Here are 11 crystals of space group I-42m together with their band gap, elastic constant C13, formation energy and lattice parameter c. These values are calculated, not measured: the method is HSE06, and the program is VASP.

| crystal | band gap (eV) | C13 (GPa) | formation energy (eV/atom) | c (Å) |
|---|---|---|---|---|
| Al4CN2O | 3.0 | 144.2 | -1.4334 | 8.95 |
| Ca2InAgSe4 | 2.3 | 34.9 | -1.2279 | 12.38 |
| Mg2AlAgSe4 | 2.9 | 45.6 | -1.1016 | 11.36 |
| Mg2InAgSe4 | 2.2 | 42.6 | -0.9865 | 11.80 |
| Al4CSN2 | 1.8 | 122.9 | -0.9663 | 9.17 |
| Al4SeCN2 | 1.3 | 115.0 | -0.8309 | 9.19 |
| AlCd2AgS4 | 2.5 | 54.4 | -0.8224 | 11.04 |
| AlCd2AgSe4 | 1.9 | 46.2 | -0.7684 | 11.61 |
| AlCd2AgTe4 | 1.8 | 35.5 | -0.5427 | 12.62 |
| AlAgHg2Te4 | 0.9 | 36.1 | -0.3886 | 12.62 |
| In2CdSiAs4 | 1.0 | 46.9 | -0.2870 | 11.58 |

The elastic constant C13 ranges from 34.9 GPa for Ca2InAgSe4 up to 144.2 GPa for Al4CN2O. Now compare elastic constant C13 with lattice parameter c. On the whole, the crystals with a higher elastic constant C13 are the ones whose lattice parameter c is smaller. An exception appears with AlAgHg2Te4 and Ca2InAgSe4. Although AlAgHg2Te4 has the higher elastic constant C13 (36.1 GPa against 34.9 GPa), its lattice parameter c of 12.62 Å is larger than the 12.38 Å of Ca2InAgSe4. The 3 crystals that contain carbon have a mean elastic constant C13 of 127.4 GPa. For the others, the mean is 42.8 GPa. A simple case is AlCd2AgS4 54.4 GPa, AlCd2AgSe4 46.2 GPa, AlCd2AgTe4 35.5 GPa. Moving down the group, the elastic constant C13 decreases at every step.